# Calculated defect formation energy and maximum shift of a host atom of point defects in crystals that contain caesium

This table collects the defect formation energy and maximum shift of a host atom of 11 point defects in crystals that contain caesium. The values come from MACE-MPA-0 calculations carried out in MACE.

```
crystal      crystal structure                                                                   defect  defect formation energy (eV)  max. shift of a host atom (Å)
CsAlO2                   Fd-3m                                        Al interstitial, cell of 33 atoms                         4.619                           1.09
CsHF2                   I4/mcm                                             Cs vacancy, cell of 31 atoms                         4.340                           0.49
Cs2LiYCl6                Fm-3m                                             Cl vacancy, cell of 29 atoms                         3.594                           0.29
Cs3NbO8                  I-42m                              Cs vacancy (12-fold site), cell of 47 atoms                         3.201                           0.24
CsCaF3        cubic perovskite                                         O interstitial, cell of 36 atoms                         2.703                           0.97
CsGaS2                    C2/c                                             Cs vacancy, cell of 31 atoms                         2.592                           0.41
CsO2                    I4/mmm  O interstitial, −2% biaxial strain in the (001) plane, cell of 25 atoms                         1.764                           0.36
CsMnI3                P6_3/mmc                                              I vacancy, cell of 29 atoms                         1.561                           0.37
CsRb3H4                  Pm-3m                                             Rb vacancy, cell of 31 atoms                         1.116                           0.21
Cs2SnI6                  Fm-3m                                        Ne interstitial, cell of 37 atoms                         0.066                           0.02
Cs2SnI4BrCl               I4mm                                        Sn interstitial, cell of 37 atoms                        -0.287                           0.28
```

A higher defect formation energy generally goes with a larger maximum shift of a host atom. An exception is the Cs vacancy in Cs3NbO8. With a higher defect formation energy than the I vacancy in CsMnI3 (3.201 eV and 1.561 eV), it has the smaller maximum shift of a host atom (0.24 Å and 0.37 Å). The Cl vacancy in Cs2LiYCl6 and the Cs vacancy in CsGaS2 form a further exception. Although the Cl vacancy in Cs2LiYCl6 has a higher defect formation energy (3.594 eV, compared with 2.592 eV for the Cs vacancy in CsGaS2), its maximum shift of a host atom is smaller: 0.29 Å, compared with 0.41 Å. The 3 crystals that contain iodine have a mean maximum shift of a host atom of 0.22 Å, against 0.51 Å for the others. All defects are taken as neutral, and their energies are for atoms exchanged with the pure elements.